# Results for crystals of space group P3m1: minimum direct gap and volume per atom

Using VASP at the LAK level, we obtain the minimum direct gap and volume per atom of 15 crystals of space group P3m1, listed in the table.

```
crystal     minimum direct gap (eV)  volume per atom (Å³)
Al5BN6                          4.9                  9.78
Si2GeC3                         3.4                 11.39
Si3SnC4                         3.3                 11.88
YAl2N3                          3.2                 12.97
Zn3CdSe2S2                      2.1                 23.58
AlBPN                           2.0                 11.59
Al5BP6                          1.4                 19.37
Zn3HgSe2S2                      1.4                 23.72
AlIn2AsP2                       1.3                 25.62
Si2PbC3                         1.3                 13.14
Si3PbC4                         1.2                 12.41
AlGaIn2N4                       1.1                 13.62
In2AsP                          0.7                 28.35
Al5BAs6                         0.7                 22.07
Si3Ge2Sn                        0.5                 24.19
```

The minimum direct gap spans from 0.5 eV for Si3Ge2Sn to 4.9 eV for Al5BN6. Sorting by minimum direct gap, we find that the volume per atom mostly falls as the minimum direct gap rises. A case that does not fit is the comparison of Zn3CdSe2S2 (minimum direct gap 2.1 eV, volume per atom 23.58 Å³) with Si3PbC4 (minimum direct gap 1.2 eV, volume per atom 12.41 Å³), where the larger minimum direct gap is accompanied by a larger volume per atom. The 3 crystals that contain arsenic have a mean minimum direct gap of 0.9 eV, and the others have one of 2.1 eV. Along the series Al5BN6 4.9 eV, Al5BP6 1.4 eV, Al5BAs6 0.7 eV, where only one element moves down its group, the minimum direct gap falls at each step.